**Table of surface energy, mean nearest-neighbour distance and work function for films that contain nickel**

Below are 18 films that contain nickel with their surface energy, mean nearest-neighbour distance and work function. All values are calculated, with PBEsol in GPAW 26.7.0.

| crystal | crystal structure | film | surface energy (J/m²) | mean nearest-neighbour distance (Å) | work function (eV) |
|---|---|---|---|---|---|
| Al3CoNi2(110) | P4/mmm | 6.0 Å | 2.0 | 2.4276 | 4.84 |
| NiGe(100) | Pnma | 10.6 Å | 2.0 | 2.3426 | 4.69 |
| TiGaNi(10-10) | P-62m | 5.8 Å | 2.4 | 2.4601 | 4.31 |
| Al2NiCu(110) | P4/mmm | 6.1 Å | 1.5 | 2.4683 | 4.71 |
| CaNi2Ge2(100) | I4/mmm | 8.1 Å | 1.3 | 2.4339 | 4.16 |
| MnNiTe2(10-10) | P-3m1 | 13.9 Å | 0.5 | 2.6115 | 4.67 |
| CoNiW2(110) | Pmmm | 8.6 Å | 3.0 | 2.5309 | 5.21 |
| YNi2B2C(100) | I4/mmm | 7.0 Å | 2.5 | 1.8228 | 4.19 |
| FeNiF4(010) | Cmmm | 13.4 Å | 0.4 | 2.0091 | 5.36 |
| NiSi(100) | Pmmn | 7.4 Å | 1.8 | 2.2997 | 4.96 |
| NiS2(001) | Pa-3 | 8.3 Å | 0.3 | 2.1576 | 4.89 |
| NiRuGe4(11-20) | R-3m | 8.1 Å | 1.1 | 2.4318 | 4.61 |
| Fe3Ni(010) | Cmmm | 5.8 Å | 2.6 | 2.4130 | 4.92 |
| Al3NiRu2(100) | Cmmm | 4.1 Å | 2.5 | 2.5143 | 4.80 |
| MnNi3(111) | Cu3Au type | 6.1 Å | 2.5 | 2.4554 | 4.99 |
| NiPtW(100) | Imm2 | 6.8 Å | 3.0 | 2.5363 | 4.91 |
| MnNi(110) | CsCl type | 4.1 Å | 2.0 | 2.4112 | 4.58 |
| VNiSi(110) | half-Heusler | 9.6 Å | 2.2 | 2.3044 | 4.77 |

Of the crystals listed, FeNiF4(010) has the largest work function (5.36 eV) and CaNi2Ge2(100) the smallest work function (4.16 eV). I see no clear relation between the surface energy and the work function in this table. Averaged over the 3 crystals that contain germanium, the work function is 4.49 eV. For the rest it is 4.81 eV.